Crystals that contain lanthanum: computed shear modulus and maximum zone-centre phonon frequency without LO shift

For 16 crystals that contain lanthanum, the shear modulus and maximum zone-centre phonon frequency without LO shift were computed with CHGNet 0.3.0 in the chgnet package. The table shows them.

```
crystal     structure  shear modulus (GPa)  max. phonon at Γ, no LO shift (cm⁻¹)
LaZn        CsCl type                 7.77                                  99.7
La2TiBiO6          R3                15.39                                 448.5
LaS         rock salt                18.56                                 171.7
La2CoO4        I4/mmm                35.25                                 408.2
LaPrV2O6       P4/mmm                37.19                                 532.6
La2NiSnO6      P2_1/c                42.64                                 574.6
LaHf2CuO6      P4/mmm                43.07                                 733.3
LaLu2FeO6        Amm2                46.09                                 563.4
LaLu2AlO6        Amm2                52.33                                 614.6
La2TiNiO6      P4/mmm                52.64                                 635.6
LaScAlBiO6         R3                56.65                                 655.8
La2TiFeO6      P4/mmm                58.50                                 685.0
KLaSn2O6       P4/mmm                63.62                                 653.7
La2ScFeO6      P4/mmm                67.17                                 801.7
NaLaTaAlO6      F-43m                77.53                                 930.0
La3Al2FeO9     P4/mmm                87.19                                 665.6
```

The shear modulus ranges from 7.77 GPa for LaZn to 87.19 GPa for La3Al2FeO9. There is a tendency for the shear modulus to be higher in crystals whose maximum zone-centre phonon frequency without LO shift is higher.

Not every pair follows the tendency. LaHf2CuO6 has a higher maximum zone-centre phonon frequency without LO shift than KLaSn2O6 (733.3 cm⁻¹ against 653.7 cm⁻¹), yet its shear modulus of 43.07 GPa is lower than the 63.62 GPa of KLaSn2O6. Averaged over the 4 crystals that contain aluminium, the shear modulus is 68.42 GPa, against 40.66 GPa for the rest.